**Worked example: maximum gap near the Fermi level and substitution energy of point defects in crystals that contain oxygen**

Consider the following 14 point defects in crystals that contain oxygen. Their maximum gap near the Fermi level and substitution energy were calculated using VASP at the r2SCAN level, and the results are given in the table.

```
crystal,crystal structure,defect,max. gap near the Fermi level (eV),substitution energy (eV)
SiO2,P4_2/mnm,"Be-doped, cell of 48 atoms",6.582,5.63
CaSO4,Cmcm,"Ag-doped, cell of 48 atoms",5.609,8.80
Na2MoO4,spinel,"V-doped, cell of 56 atoms",4.353,1.55
La2O3,P-3m1,"Zr-doped, cell of 30 atoms",4.065,2.21
Na3VO4,I-42m,"Ti-doped, cell of 32 atoms",4.020,1.68
Al3GaO6,Cm,"Si-doped, cell of 30 atoms",3.780,4.27
ZrTiO4,C2/m,"Nb-doped, cell of 36 atoms",3.679,1.97
In2Si2O7,C2/m,"Zr-doped, cell of 44 atoms",3.591,-3.39
ZnAl2O4,spinel,"Se-doped, cell of 56 atoms",2.703,10.87
Cd2SiGeO6,R3,"Ga-doped, cell of 40 atoms",2.519,4.52
ZnMoO4,P2/c,"Hg-doped, cell of 24 atoms",2.231,3.23
LiTaO3,R3c,"Ru-doped, cell of 40 atoms",2.008,5.87
MgZn4O5,I4/mmm,"Sn-doped, cell of 50 atoms",1.052,2.96
LiNbO3,R3c,"Pd-doped, cell of 70 atoms",1.031,5.49
```

In this table there is no clear relation between the maximum gap near the Fermi level and the substitution energy. The substitution energy is highest for Se-doped ZnAl2O4 (10.87 eV) and lowest for Zr-doped In2Si2O7 (-3.39 eV).